Here are formation energies for 10 crystals that contain oxygen. None of these are measured. They were calculated with r2SCAN in the unnamed code. The mean atomic mass does not depend on the method. It follows from the formula.

```
crystal             mean atomic mass (u)  formation energy (eV/atom)
HfO2 (cotunnite)                   70.16                       -3.69
SrO (zinc blende)                  51.81                       -2.77
ZrO2 (cotunnite)                   41.07                       -3.66
Nb2O5 (C2/c)                       37.97                       -2.89
CaO (CsCl type)                    28.04                       -2.74
TiO2 (baddeleyite)                 26.62                       -3.29
TiO2 (Pbcn)                        26.62                       -3.33
V2O5 (Pmmn)                        25.98                       -2.47
V2O5 (C2/m)                        25.98                       -2.30
Li2O2 (P6_3/mmc)                   11.47                       -1.53
```

- The highest formation energy in the table belongs to Li2O2. The lowest belongs to HfO2.
- Mean atomic mass and formation energy tend to move in opposite directions. Where the mean atomic mass is higher, the formation energy is usually lower.
- Compare SrO with TiO2 (Pbcn). SrO has the higher mean atomic mass: 51.81 u against 26.62 u. Its formation energy is higher, though: -2.77 eV/atom against -3.33 eV/atom.